We consider 8 crystals of space group Pm that contain nitrogen. Their bulk modulus, transverse speed of sound, lattice parameter b and shear modulus were computed in UPET at the PET-MAD-S 1.6+D3(BJ) level and are listed below.

| crystal | bulk modulus (GPa) | transverse speed of sound (km/s) | b (Å) | shear modulus (GPa) |
|---|---|---|---|---|
| YSc4AlN6 | 179.6 | 5.5 | 3.155 | 141.7 |
| YScAl4N6 | 123.6 | 5.3 | 3.020 | 126.1 |
| Si4GeSnN8 | 185.6 | 4.6 | 3.005 | 91.0 |
| YAlGa3In3N8 | 157.9 | 3.3 | 3.365 | 65.4 |
| Y2AlGa3In2N8 | 147.6 | 3.1 | 3.399 | 54.9 |
| Y3AlGa3InN8 | 143.6 | 2.9 | 3.448 | 46.5 |
| Hf3SiGe2N8 | 156.2 | 2.2 | 3.218 | 33.5 |
| Y4AlGa3N8 | 118.1 | 2.6 | 3.468 | 33.1 |

- On the whole, the shear modulus is lower where the lattice parameter b is larger. This is a tendency, not a law.
- Not every pair follows this. YSc4AlN6 has a lattice parameter b of 3.155 Å, and Si4GeSnN8 one of 3.005 Å. The shear modulus of YSc4AlN6 is higher, however, at 141.7 GPa compared with 91.0 GPa.
- The 4 crystals that contain gallium have a mean lattice parameter b of 3.420 Å. For the others, the mean is 3.099 Å.
- Among these crystals, the lattice parameter b of Y4AlGa3N8 is largest, namely 3.468 Å. That of Si4GeSnN8 is smallest, namely 3.005 Å.

Whether all of these crystals can be made is not shown by such calculations. Some of them are purely theoretical.